## Electron affinity and minimum direct gap for films with (110) faces

Here we look at 9 films with (110) faces. For each one, the table gives the electron affinity and minimum direct gap, calculated with SCAN using VASP. Keep in mind that the structures were first relaxed with PBEsol, and only then were the values calculated with another method.

| crystal | crystal structure | film | electron affinity (eV) | minimum direct gap (eV) |
|---|---|---|---|---|
| HfTiO4(110) | I4_1md | 4.7 Å | 3.99 | 4.2 |
| ZnTe(110) | zinc blende | 8.6 Å | 3.16 | 2.2 |
| CsBr(110) | CsCl type | 15.0 Å | 0.73 | 4.7 |
| BaSrS2(110) | – | 8 Å, Ba at the surface | 1.13 | 2.6 |
| GaSb(110) | zinc blende | 8.6 Å | 4.07 | 1.0 |
| Ga2Cu2Te3S(110) | – | 8 Å, S at the surface | 4.03 | 1.2 |
| MgWO4(110) | I4_1/amd | 4.8 Å | 3.75 | 4.0 |
| AlSb(110) | zinc blende | 13.1 Å | 4.26 | 1.4 |
| CsI(110) | rock salt | 8.1 Å | 1.27 | 3.9 |

The electron affinity runs from 0.73 eV for CsBr(110) up to 4.26 eV for AlSb(110). There is a tendency here: a larger minimum direct gap usually goes along with a smaller electron affinity. Here is one case that does not fit: the minimum direct gap is 4.2 eV for HfTiO4(110) and 2.6 eV for BaSrS2(110), while the electron affinity is 3.99 eV for HfTiO4(110) and 1.13 eV for BaSrS2(110), so HfTiO4(110) has the larger electron affinity of the two.